This screening covers 6 films that contain fluorine. For each crystal, the electron affinity, ionisation energy and band gap were computed at the PBE level using VASP. Structural relaxation was done separately, using LDA.

| crystal | crystal structure | film | electron affinity (eV) | ionisation energy (eV) | band gap (eV) |
|---|---|---|---|---|---|
| RbGaF4(100) | – | 7 Å, F at the surface | 3.0 | 8.537 | 5.5 |
| RbGaHF3(100) | – | 7 Å, H at the surface | 1.2 | 7.250 | 6.0 |
| NaF(001) | rock salt | 9.0 Å | 1.0 | 6.780 | 5.8 |
| RbGaBrF3(100) | – | 7 Å, Br at the surface | 2.7 | 6.993 | 4.3 |
| RbGaClF3(100) | – | 7 Å, Cl at the surface | 2.8 | 8.005 | 5.2 |
| LiF(001) | rock salt | 9.8 Å | 0.8 | 7.648 | 6.9 |

Of all crystals listed, LiF(001) has the largest band gap (6.9 eV). RbGaBrF3(100) has the smallest band gap (4.3 eV). Crystals with a larger electron affinity tend to have a smaller band gap. The trend is not strict. Compare RbGaF4(100) with RbGaBrF3(100). The electron affinity is 3.0 eV for RbGaF4(100) and 2.7 eV for RbGaBrF3(100). The band gap, however, is 5.5 eV for RbGaF4(100) and 4.3 eV for RbGaBrF3(100), so that of RbGaF4(100) is larger.